### Computed Poisson's ratio, density of states near the Fermi level, elastic constant C33 and Fermi velocity across crystals that contain tungsten

The table below lists the Poisson's ratio, density of states near the Fermi level, elastic constant C33 and Fermi velocity of 16 crystals that contain tungsten, all calculated with PBEsol in VASP 6.6.1.

| crystal | structure | Poisson's ratio | DOS within 0.2 eV of the Fermi level (states/eV per atom) | C33 (GPa) | mean Fermi velocity (×10⁵ m/s) |
|---|---|---|---|---|---|
| TaWC | P3m1 | 0.26 | 0.33 | 548.6 | 6.7 |
| Rh2WMo | P4/mmm | 0.27 | 0.48 | 518.3 | 7.1 |
| WB | WC type | 0.37 | 0.84 | 507.0 | 4.3 |
| NbW3 | P4/mmm | 0.30 | 0.38 | 493.0 | 8.0 |
| HfWC | P3m1 | 0.30 | 0.36 | 476.2 | 2.2 |
| WSiC2 | R3m | 0.29 | 0.39 | 463.1 | 3.4 |
| WSiGe | I4mm | 0.19 | 0.16 | 453.8 | 5.0 |
| AlIr2W | P4/mmm | 0.26 | 0.24 | 421.7 | 7.9 |
| WB2 | P6/mmm | 0.29 | 0.45 | 410.6 | 7.5 |
| WMoGe | R3m | 0.39 | 0.58 | 389.2 | 3.4 |
| VWGe | I4mm | 0.32 | 0.91 | 386.6 | 3.4 |
| CuIr2W | P4/mmm | 0.29 | 0.78 | 364.5 | 5.3 |
| AgIr2W | P4/mmm | 0.31 | 0.79 | 337.5 | 5.2 |
| AlWMo | I4mm | 0.30 | 0.77 | 305.5 | 3.5 |
| TiTaW2 | P4mm | 0.35 | 1.14 | 294.3 | 4.4 |
| Co2AgW | P4/mmm | 0.39 | 1.32 | 278.8 | 2.0 |

There is a rough trend that the Poisson's ratio is higher where the density of states near the Fermi level is higher. Rh2WMo and HfWC do not follow this. The density of states near the Fermi level of Rh2WMo is higher (0.48 states/eV per atom versus 0.36 states/eV per atom), but its Poisson's ratio of 0.27 is lower than the 0.30 of HfWC.